Below: mean nearest-neighbour distance and surface energy for 9 films that contain titanium, as calculated with PET-OMat-S in UPET.

```
crystal          crystal structure    film  mean nearest-neighbour distance (Å)  surface energy (J/m²)
TiC(110)                 rock salt   9.2 Å                                2.087                  3.340
TiNi4W(100)                   C2/m   7.7 Å                                2.514                  2.444
HfTi2N3(010)                  C2/c  13.8 Å                                2.098                  2.439
TiPtSi(001)                   Pnma  14.8 Å                                2.486                  2.079
TiPdSi(110)           half-Heusler  10.3 Å                                2.489                  1.897
TiCoSb(110)           half-Heusler  10.4 Å                                2.458                  1.728
TiAg(100)                   P4/nmm   7.2 Å                                2.783                  1.524
HfTiSi2Ge2(100)                 C2   8.8 Å                                2.615                  1.404
TiInAs2(11-20)                P3m1   8.4 Å                                2.583                  0.173
```

At the top of the range for mean nearest-neighbour distance stood TiAg(100) with 2.783 Å, and at the bottom stood TiC(110) with 2.087 Å. A larger mean nearest-neighbour distance tended to go with a lower surface energy in this table. Against this tendency, the surface energy of TiNi4W(100) (2.444 J/m²) was higher than that of TiCoSb(110) (1.728 J/m²), even though TiNi4W(100) had the larger mean nearest-neighbour distance (2.514 Å against 2.458 Å).